## Lattice parameter a and density of crystals of space group Pa-3 that contain sulfur

The following table gathers 8 crystals of space group Pa-3 that contain sulfur, together with their lattice parameter a and density as calculated at the PBE+D3(BJ) level in GPAW 26.7.0.

```
crystal   a (Å)  density (g/cm³)
PdS2     5.8812             5.57
CuS2     5.7408             4.48
HfS2     6.2422             6.63
PtS2     5.8376             8.65
TiS2     5.9375             3.55
SiS2     5.6881             3.33
GeS2     5.9635             4.28
RuS2     5.5966             6.26
```

The lattice parameter a is largest for HfS2, at 6.2422 Å, and smallest for RuS2, at 5.5966 Å. The lattice parameter a and the density do not appear to be related in any clear way for these crystals.